The net spin moments per atom of crystals that contain copper from calculations

In this section we compare 8 crystals that contain copper. With rSCAN in VASP, we calculate their net spin moments per atom, which the table lists. The calculations use crystal structures that we relax beforehand with PBE. We obtain the mean atomic mass from the formula, not from the calculations.

| crystal | net moment per atom (μB) | mean atomic mass (u) |
|---|---|---|
| CoCuAu (P3m1) | 0.000 | 106 |
| MnCuSb (I-4m2) | 0.000 | 80 |
| ZrCu (CsCl type) | 0.000 | 77 |
| NiCuRh (I4mm) | 0.531 | 75 |
| Co5Cu (Cm) | 1.480 | 60 |
| Co2Ni3Cu (Cm) | 0.953 | 60 |
| ZnCuO2 (Pmc2_1) | 0.250 | 40 |
| Cr4AlCuS8 (F-43m) | 0.856 | 40 |

Most crystals follow one pattern here: the higher the mean atomic mass, the smaller the net spin moment per atom. The trend breaks for Co5Cu and ZnCuO2. Although the mean atomic mass of Co5Cu is higher (60 u, compared with 40 u for ZnCuO2), the net spin moment per atom of Co5Cu is larger (1.480 μB, compared with 0.250 μB).